The table lists lattice parameter a, effective electron mass, effective hole mass and band gap for 11 crystals of space group Pmm2 that contain arsenic, calculated with r2SCAN in VASP.

| crystal | a (Å) | electron mass (mₑ) | hole mass (mₑ) | band gap (eV) |
|---|---|---|---|---|
| AlGa3Sb2As2 | 4.19 | 0.05 | 0.10 | 0.6 |
| Al4SbAsP2 | 4.03 | 0.27 | 0.37 | 0.8 |
| Al4SbAs2P | 4.06 | 0.29 | 0.35 | 1.0 |
| In4AsP3 | 4.21 | 0.06 | 0.13 | 0.8 |
| GaInAsP | 4.06 | 0.06 | 0.13 | 0.7 |
| GaB5As6 | 3.47 | 0.29 | 0.27 | 0.6 |
| AlIn5As6 | 4.27 | 0.03 | 0.08 | 0.4 |
| Ga3In3As5P | 4.13 | 0.03 | 0.08 | 0.4 |
| Ga4SbAs3 | 4.10 | 0.04 | 0.09 | 0.5 |
| In3AsP2 | 4.22 | 0.05 | 0.13 | 0.7 |
| AlIn5As5P | 4.23 | 0.04 | 0.31 | 0.5 |

- Of all entries, AlIn5As6 reaches the largest lattice parameter a (4.27 Å), while GaB5As6 has the smallest (3.47 Å).
- Crystals with a larger lattice parameter a mostly have a smaller effective electron mass.
- The trend breaks for In4AsP3 and Ga4SbAs3. Although the lattice parameter a of In4AsP3 is larger, at 4.21 Å against 4.10 Å, its effective electron mass of 0.06 mₑ is larger than the 0.04 mₑ of Ga4SbAs3.
- Mean lattice parameter a: 4.19 Å for the 6 entries that contain indium, 3.97 Å for the rest.